Volume per atom and density calculated for crystals of space group Pm-3m

This table reports the volume per atom and density of 9 crystals of space group Pm-3m, calculated with rSCAN using GPAW. The mean atomic mass is not a calculated result but follows directly from the chemical formula.

```json
[
  {"crystal": "LaAl6", "mean atomic mass (u)": 42.97, "volume per atom (Å³)": 31.40, "density (g/cm³)": 2.27},
  {"crystal": "YB6", "mean atomic mass (u)": 21.97, "volume per atom (Å³)": 9.71, "density (g/cm³)": 3.76},
  {"crystal": "NaLi3I4", "mean atomic mass (u)": 68.93, "volume per atom (Å³)": 29.23, "density (g/cm³)": 3.92},
  {"crystal": "LaGa6", "mean atomic mass (u)": 79.61, "volume per atom (Å³)": 28.53, "density (g/cm³)": 4.63},
  {"crystal": "LaB6", "mean atomic mass (u)": 29.11, "volume per atom (Å³)": 10.18, "density (g/cm³)": 4.75},
  {"crystal": "Te", "mean atomic mass (u)": 127.60, "volume per atom (Å³)": 32.37, "density (g/cm³)": 6.55},
  {"crystal": "Sb", "mean atomic mass (u)": 121.76, "volume per atom (Å³)": 29.60, "density (g/cm³)": 6.83},
  {"crystal": "Sn", "mean atomic mass (u)": 118.71, "volume per atom (Å³)": 28.62, "density (g/cm³)": 6.89},
  {"crystal": "Bi", "mean atomic mass (u)": 208.98, "volume per atom (Å³)": 34.70, "density (g/cm³)": 10.00}
]
```

Across the table, the density ranges from 2.27 g/cm³ for LaAl6 to 10.00 g/cm³ for Bi. There is a general tendency for the mean atomic mass to be higher where the density is higher.

An exception is LaB6: its density (4.75 g/cm³) is higher than that of NaLi3I4 (3.92 g/cm³), yet its mean atomic mass, 29.11 u, is lower than that of NaLi3I4 (68.93 u). Despite its heavier atoms, NaLi3I4 is less dense than LaB6. The reason is the larger room each atom of NaLi3I4 occupies, 29.23 Å³ compared with 10.18 Å³, since density is mean atomic mass over volume per atom. The tendency is also broken by Sn and Te, since Sn, despite its higher density (6.89 g/cm³, compared with 6.55 g/cm³ for Te), has a mean atomic mass of 118.71 u, which is lower than the 127.60 u of Te. The volume per atom explains why Te is less dense than Sn even though its atoms are heavier. At 32.37 Å³ against 28.62 Å³, the larger room per atom in Te lowers its density below that of Sn.